### Gap between filled and empty levels, maximum atomic spin moment and defect formation energy in a set of fluorine vacancies

All 11 fluorine vacancies in the table were run with PBE in Quantum ESPRESSO, and the columns give gap between filled and empty levels, maximum atomic spin moment and defect formation energy.

| crystal | crystal structure | defect | gap between filled and empty levels (eV) | max. spin moment of an atom (μB) | defect formation energy (eV) |
|---|---|---|---|---|---|
| RbF | rock salt | F vacancy, cell of 31 atoms | 0.07 | 0.0 | 0.725 |
| MnF2 | P4_2/mnm | F vacancy, cell of 23 atoms | 0.23 | 4.2 | 1.825 |
| RbBiF6 | R-3 | F vacancy, +2% biaxial strain in the (0001) plane, cell of 23 atoms | 0.45 | 0.2 | 2.085 |
| CrF3 | R-3c | F vacancy, cell of 31 atoms | 0.00 | 2.7 | 4.481 |
| MgMnF4 | Cmmm | F vacancy (next to 1 Mg and 2 Mn), cell of 23 atoms | 0.63 | 4.2 | 5.521 |
| Ba2Zr2N3F3 | P-4m2 | F vacancy (4-fold site), cell of 29 atoms | 0.68 | 0.1 | 5.884 |
| CaClF | P6_3/mmc | F vacancy, cell of 23 atoms | 0.58 | 0.1 | 6.417 |
| K3CO3F | R-3c | F vacancy, cell of 31 atoms | 0.27 | 0.0 | 6.441 |
| MgF2 | Imma | F vacancy (3-fold site), cell of 23 atoms | 0.54 | 0.0 | 6.651 |
| AlF3 | Cmcm | F vacancy (site 4 of 4), cell of 23 atoms | 1.06 | 0.0 | 6.697 |
| LiF | I4/mmm | F vacancy, +0.5% biaxial strain in the (001) plane, cell of 31 atoms | 1.42 | 0.0 | 7.015 |

For the F vacancy in CrF3 the gap between filled and empty levels is 0.00 eV, the smallest in the set, whereas the F vacancy in LiF reaches 1.42 eV, the largest. In general, a larger gap between filled and empty levels comes with a higher defect formation energy in this table. The F vacancy in MgMnF4 goes against this: its gap between filled and empty levels is larger than that of the F vacancy in K3CO3F (0.63 eV against 0.27 eV), yet its defect formation energy is lower, 5.521 eV against 6.441 eV. The same thing happens with the F vacancy in Ba2Zr2N3F3 and the F vacancy in MgF2. Although the F vacancy in Ba2Zr2N3F3 has a larger gap between filled and empty levels (0.68 eV vs. 0.54 eV), its defect formation energy is lower, with 5.884 eV for the F vacancy in Ba2Zr2N3F3 against 6.651 eV for the F vacancy in MgF2. Energies refer to neutral defects, with atoms exchanged with the pure elements.